## Table of substitution energy and change in volume per atom for point defects in crystals that contain copper

For 15 point defects in crystals that contain copper, the substitution energy and change in volume per atom were calculated with r2SCAN+rVV10 using the unnamed plane-wave code, and the results are collected in the table below.

```
crystal	crystal structure	defect	substitution energy (eV)	change in volume (%)
CuPN2	I-42d	Se-doped, cell of 40 atoms	4.324	4.9
InCuO2	R-3m	S-doped, cell of 28 atoms	2.403	3.6
Cu2AgPS4	I-42m	Cd-doped, cell of 32 atoms	1.173	3.3
Cu3AsS4	I-42m	Bi-doped, cell of 32 atoms	0.324	2.9
Ti2Al2Cu2PtIr	P-4m2	Pb-doped, cell of 32 atoms	2.167	2.1
Al7Cu	P2/m	Sn-doped, cell of 32 atoms	0.983	2.0
NiCuPd4Sn2	Pmmm	Ag-doped, cell of 32 atoms	0.530	1.7
Zn2AlCuTe4	I-42m	Sn-doped, cell of 40 atoms	1.706	1.7
Cu3Au	Cu3Au type	Ag-doped, cell of 32 atoms	0.334	1.4
Al3NiCuPt	R3m	Ge-doped, cell of 24 atoms	-0.842	1.2
Al3Cu2	P-3m1	Zn-doped, cell of 30 atoms	1.139	1.0
NiCu	P4/mmm	Al-doped, cell of 32 atoms	-1.681	0.8
SrCu2O3	Cmmm	F-doped, cell of 36 atoms	-1.069	0.5
BaCu2O2	I4_1/amd	Ni-doped, cell of 30 atoms	0.431	-0.1
Cu2ZnSnSe4	I-42m	O-doped, cell of 32 atoms	-0.541	-3.5
```

There is a broad tendency for a larger change in volume per atom to go with a higher substitution energy. Bi-doped Cu3AsS4 and Zn-doped Al3Cu2 go against this tendency. Bi-doped Cu3AsS4 has the larger change in volume per atom (2.9 % against 1.0 %), yet its substitution energy is lower (0.324 eV against 1.139 eV).

Another such case is Ge-doped Al3NiCuPt. Its change in volume per atom is larger than that of Ni-doped BaCu2O2 (1.2 % and −0.1 % respectively), yet its substitution energy is lower (−0.842 eV as opposed to 0.431 eV). Of the crystals listed, Se-doped CuPN2 has the largest change in volume per atom (4.9 %) and O-doped Cu2ZnSnSe4 the smallest (−3.5 %).